Calculated substitution energy and maximum gap near the Fermi level of sulfur-doped crystals

Below are 10 sulfur-doped crystals. For each one, VASP 6.6.1 calculations at the PBEsol level give the substitution energy and maximum gap near the Fermi level shown.

| crystal | crystal structure | defect | substitution energy (eV) | max. gap near the Fermi level (eV) |
|---|---|---|---|---|
| SrF2 | fluorite | S-doped, cell of 24 atoms | 7.2 | 4.640 |
| BaSrI2F2 | P2_1/m | S-doped, cell of 24 atoms | 5.2 | 2.466 |
| Si3Ge3N8 | P-6 | S-doped, cell of 28 atoms | 3.8 | 1.990 |
| NaCl | Immm | S-doped, +0.75% biaxial strain in the (110) plane, cell of 32 atoms | 3.5 | 3.604 |
| BaScIO2 | Cmcm | S-doped, cell of 30 atoms | 2.6 | 2.380 |
| ScAlN2 | C2/m | S-doped, cell of 48 atoms | 2.2 | 0.704 |
| NaAgBr2 | R-3m | S-doped, cell of 28 atoms | 1.9 | 1.786 |
| Be2SiGeP4 | I-4 | S-doped, cell of 32 atoms | 0.2 | 0.617 |
| GaIn2P3 | I-4m2 | S-doped, cell of 30 atoms | 0.1 | 0.679 |
| Ca3SbN | Pm-3m | S-doped, cell of 35 atoms | 0.1 | 0.477 |

As the substitution energy rises, the maximum gap near the Fermi level tends to rise too. S-doped BaSrI2F2 and S-doped NaCl go against the tendency. The substitution energy of S-doped BaSrI2F2 is higher (5.2 eV, compared with 3.5 eV), and still its maximum gap near the Fermi level is smaller: 2.466 eV compared with 3.604 eV.